## Mean nearest-neighbour distance and work function of films that contain lithium

This table summarizes calculated values of mean nearest-neighbour distance and work function for 11 films that contain lithium. Each value comes from PBE, as implemented in VASP 6.6.1.

```json
[
  {"crystal": "LiNiP(100)", "crystal structure": "P4/nmm", "film": "3.7 Å", "mean nearest-neighbour distance (Å)": 2.25, "work function (eV)": 4.28},
  {"crystal": "LiFeAs(100)", "crystal structure": "–", "film": "8 Å, Li at the surface", "mean nearest-neighbour distance (Å)": 2.41, "work function (eV)": 4.12},
  {"crystal": "LiCoAs(001)", "crystal structure": "P4/nmm", "film": "12.3 Å", "mean nearest-neighbour distance (Å)": 2.46, "work function (eV)": 2.89},
  {"crystal": "LiCdFe2As2(100)", "crystal structure": "–", "film": "8 Å, Cd at the surface", "mean nearest-neighbour distance (Å)": 2.48, "work function (eV)": 4.36},
  {"crystal": "LiYAlSi2(100)", "crystal structure": "Imm2", "film": "8.1 Å", "mean nearest-neighbour distance (Å)": 2.61, "work function (eV)": 3.77},
  {"crystal": "CaLi2Si(110)", "crystal structure": "P4/mmm", "film": "5.0 Å", "mean nearest-neighbour distance (Å)": 2.70, "work function (eV)": 3.10},
  {"crystal": "LiAg2(0001)", "crystal structure": "P-3m1", "film": "6.8 Å", "mean nearest-neighbour distance (Å)": 2.73, "work function (eV)": 4.17},
  {"crystal": "Li2ZnAu2Sn(10-10)", "crystal structure": "–", "film": "8 Å, Zn at the surface", "mean nearest-neighbour distance (Å)": 2.76, "work function (eV)": 4.42},
  {"crystal": "Li2MgAu2Sn(10-10)", "crystal structure": "–", "film": "8 Å, Mg at the surface", "mean nearest-neighbour distance (Å)": 2.79, "work function (eV)": 3.98},
  {"crystal": "LiHg3(0001)", "crystal structure": "P6_3/mmc", "film": "7.2 Å", "mean nearest-neighbour distance (Å)": 3.12, "work function (eV)": 3.84},
  {"crystal": "NaLi2Bi3(110)", "crystal structure": "–", "film": "7 Å, Li at the surface", "mean nearest-neighbour distance (Å)": 3.36, "work function (eV)": 4.25}
]
```

The mean nearest-neighbour distance does not follow the work function in any recognizable way across these crystals.